Crystals that contain germanium: densities of states near the Fermi level

This table collects 12 crystals that contain germanium together with their densities of states near the Fermi level. The values come from calculations with r2SCAN, run in VASP. Before these calculations, the crystal structures had been relaxed with a different method, PBE+D3(BJ). The mean atomic mass is worked out from the formula, not from the calculations.

```json
[
  {"crystal": "GeS2 (P6_3/mmc)", "DOS within 0.2 eV of the Fermi level (states/eV per atom)": 0.33, "mean atomic mass (u)": 45.6},
  {"crystal": "WGe2 (I4/mmm)", "DOS within 0.2 eV of the Fermi level (states/eV per atom)": 0.21, "mean atomic mass (u)": 109.7},
  {"crystal": "ZnGeN2 (P-6m2)", "DOS within 0.2 eV of the Fermi level (states/eV per atom)": 0.35, "mean atomic mass (u)": 41.5},
  {"crystal": "Ge3Se2S4 (P-3m1)", "DOS within 0.2 eV of the Fermi level (states/eV per atom)": 0.11, "mean atomic mass (u)": 56.0},
  {"crystal": "CdAu2GeO4 (P-3m1)", "DOS within 0.2 eV of the Fermi level (states/eV per atom)": 0.52, "mean atomic mass (u)": 80.4},
  {"crystal": "GeBiSbSe4 (R3m)", "DOS within 0.2 eV of the Fermi level (states/eV per atom)": 0.37, "mean atomic mass (u)": 102.8},
  {"crystal": "GeSeS (P3m1)", "DOS within 0.2 eV of the Fermi level (states/eV per atom)": 0.16, "mean atomic mass (u)": 61.2},
  {"crystal": "ZnGeS3 (R3m)", "DOS within 0.2 eV of the Fermi level (states/eV per atom)": 0.22, "mean atomic mass (u)": 46.8},
  {"crystal": "CdGeS3 (R3m)", "DOS within 0.2 eV of the Fermi level (states/eV per atom)": 0.39, "mean atomic mass (u)": 56.2},
  {"crystal": "Ge3PbC4 (P3m1)", "DOS within 0.2 eV of the Fermi level (states/eV per atom)": 0.48, "mean atomic mass (u)": 59.1},
  {"crystal": "CdAg2GeO4 (P-3m1)", "DOS within 0.2 eV of the Fermi level (states/eV per atom)": 0.32, "mean atomic mass (u)": 58.1},
  {"crystal": "InGeSbSe4 (R3m)", "DOS within 0.2 eV of the Fermi level (states/eV per atom)": 0.33, "mean atomic mass (u)": 89.3}
]
```

In this table, the density of states near the Fermi level and the mean atomic mass are not related in any clear way.